## Values of electron affinity, band gap and ionisation energy in films with (111) faces

We computed the electron affinity, band gap and ionisation energy of 9 films with (111) faces at the HSE06@PBE level in GPAW, and the table gathers the values. We used structures that had previously been relaxed with PBEsol.

<table>
<tr><th>crystal</th><th>crystal structure</th><th>film</th><th>electron affinity (eV)</th><th>band gap (eV)</th><th>ionisation energy (eV)</th></tr>
<tr><td>SrF2(111)</td><td>fluorite</td><td>13.3 Å</td><td>1.040</td><td>8.5</td><td>9.5</td></tr>
<tr><td>Mg2OsH6(111)</td><td>Fm-3m</td><td>7.6 Å</td><td>1.484</td><td>4.5</td><td>5.9</td></tr>
<tr><td>Li2S(111)</td><td>antifluorite</td><td>9.9 Å</td><td>0.943</td><td>4.4</td><td>5.3</td></tr>
<tr><td>Li2Te(111)</td><td>antifluorite</td><td>3.7 Å</td><td>1.433</td><td>3.8</td><td>5.2</td></tr>
<tr><td>C(111)</td><td>diamond</td><td>8.2 Å, H-capped</td><td>0.695</td><td>3.6</td><td>4.3</td></tr>
<tr><td>Na2S(111)</td><td>–</td><td>11 Å, Na at the surface</td><td>1.424</td><td>3.4</td><td>4.8</td></tr>
<tr><td>Cs2HfCl6(111)</td><td>Fm-3m</td><td>11.9 Å</td><td>1.950</td><td>5.9</td><td>7.8</td></tr>
<tr><td>Cs2TeCl6(111)</td><td>Fm-3m</td><td>18.1 Å</td><td>3.074</td><td>3.5</td><td>6.6</td></tr>
<tr><td>PbF2(111)</td><td>fluorite</td><td>6.8 Å</td><td>1.806</td><td>5.7</td><td>7.5</td></tr>
</table>

Of all the entries, SrF2(111) reaches the largest band gap (8.5 eV), while Na2S(111) has the smallest band gap (3.4 eV). The band gap and the ionisation energy largely go together in this set: a larger band gap usually comes with a higher ionisation energy. One exception is given by Li2S(111) and Cs2TeCl6(111): the band gap is larger for Li2S(111) (4.4 eV) than for Cs2TeCl6(111) (3.5 eV), while the ionisation energy is lower for Li2S(111) (5.3 eV) than for Cs2TeCl6(111) (6.6 eV).